The density and mean nearest-neighbour distance of 9 crystals of space group P-43m that contain sulfur are given below. These values come from calculations with PET-OMat-S+D3(BJ) in UPET. Note on the mass column: it comes from the formula alone, not from the calculations.

| crystal | mean atomic mass (u) | density (g/cm³) | mean nearest-neighbour distance (Å) |
|---|---|---|---|
| Hg4Te3S | 152.15 | 7.717 | 2.69 |
| Hg4TeS3 | 128.27 | 7.566 | 2.61 |
| TaCu3S4 | 62.48 | 5.269 | 2.33 |
| Zn4Se3S | 66.31 | 5.042 | 2.39 |
| ZnCd3S4 | 66.36 | 4.663 | 2.42 |
| Zn3CdS4 | 54.60 | 4.361 | 2.36 |
| Be4Se3S | 38.13 | 3.965 | 2.15 |
| Y4Sb2S3 | 77.26 | 3.901 | 2.81 |
| Mg4Se3S | 45.77 | 3.050 | 2.50 |

The mean nearest-neighbour distance ranges from 2.15 Å for Be4Se3S to 2.81 Å for Y4Sb2S3. So Y4Sb2S3 has the largest value, and Be4Se3S has the smallest. Compare any two crystals in the table. In most cases, the one with the higher mean atomic mass also has the larger mean nearest-neighbour distance. TaCu3S4 and Mg4Se3S run against this tendency. Although TaCu3S4 has the higher mean atomic mass (62.48 u, compared with 45.77 u for Mg4Se3S), its mean nearest-neighbour distance of 2.33 Å is smaller than the 2.50 Å of Mg4Se3S.